Listed below are the formation energy, volume per atom and density of 13 crystals that contain carbon, as calculated in GPAW 26.7.0 with PBE. The column for the mean atomic mass is derived from the formula of each crystal rather than from the calculations.

```
crystal              formation energy (eV/atom)  volume per atom (Å³)  density (g/cm³)  mean atomic mass (u)
Na6TeC (P-6m2)                           0.1773                 25.91              2.2                  34.7
ZrSiSnC (Pmm2)                           0.3236                 18.69              5.6                  62.5
VSiSnC (Pmm2)                            0.6177                 16.91              5.2                  52.4
Zr2SiC (Pmm2)                           −0.3388                 16.74              5.5                  55.6
GeSn3C4 (Pm)                             0.7517                 15.90              6.2                  59.6
Ti3Nb3Al2C4 (P-3m1)                     −0.7265                 13.15              5.5                  43.7
PbB2C2 (I4/mcm)                          0.3457                 12.49              6.7                  50.6
WMoC (I-4m2)                            −0.0829                 12.44             13.0                  97.3
ZrTa4WC6 (P3m1)                         −0.5763                 11.35             13.1                  89.2
Co2CS (Pmn2_1)                           0.1166                 11.12              6.0                  40.5
Ta5VC6 (P-3m1)                          −0.6092                 10.89             13.1                  85.6
YFeNi4C8 (F-43m)                         0.8258                 10.46              5.4                  34.0
Si3C5 (P3m1)                             0.2422                  9.50              3.2                  18.0
```

The density and the mean atomic mass tend to increase together: crystals with a higher density mostly show a higher mean atomic mass. PbB2C2 departs from this tendency: its density is higher than that of ZrSiSnC (6.7 g/cm³ against 5.6 g/cm³), yet its mean atomic mass is lower (50.6 u against 62.5 u).

It may appear surprising that ZrSiSnC is less dense than PbB2C2, given that its atoms are heavier. The explanation is that they take up more room (18.69 Å³ per atom against 12.49 Å³). As density is mean atomic mass over volume per atom, this is sufficient to account for the difference. Another case of this kind concerns Co2CS and VSiSnC. Of the two, Co2CS has the higher density, 6.0 g/cm³ as opposed to 5.2 g/cm³, whereas its mean atomic mass is lower: 40.5 u against 52.4 u for VSiSnC. The lower density of VSiSnC compared with Co2CS follows entirely from the space its atoms occupy. The volume per atom of VSiSnC is 16.91 Å³, whereas that of Co2CS is 11.12 Å³, and this difference outweighs the heavier atoms of VSiSnC, since density equals mean atomic mass divided by volume per atom.